Computed maximum zone-centre phonon frequency without LO shift and lattice parameter c for crystals with the wurtzite structure

The table reports maximum zone-centre phonon frequency without LO shift and lattice parameter c for 9 crystals with the wurtzite structure. These values were not measured but calculated, with LAK in VASP.

| crystal | max. phonon at Γ, no LO shift (cm⁻¹) | c (Å) |
|---|---|---|
| GaN | 690.86 | 5.237 |
| GaAs | 281.54 | 6.702 |
| InN | 565.36 | 5.785 |
| BP | 823.91 | 5.313 |
| AlAs | 368.54 | 6.656 |
| BAs | 708.44 | 5.626 |
| AlP | 446.62 | 6.376 |
| InAs | 200.29 | 7.202 |
| BN | 1149.72 | 4.225 |

The largest lattice parameter c in the table is found for InAs (7.202 Å), and the smallest lattice parameter c for BN (4.225 Å). Across the table, a higher maximum zone-centre phonon frequency without LO shift mostly coincides with a smaller lattice parameter c. The tendency does not hold for BP and GaN. With a maximum zone-centre phonon frequency without LO shift of 823.91 cm⁻¹, BP exceeds GaN (690.86 cm⁻¹), but its lattice parameter c, 5.313 Å, is larger than that of GaN, 5.237 Å. The 3 crystals that contain boron have a mean lattice parameter c of 5.055 Å, compared with 6.326 Å for the remaining crystals. The lattice parameter c grows monotonically as one element is moved down its group: BN 4.225 Å, BP 5.313 Å, BAs 5.626 Å.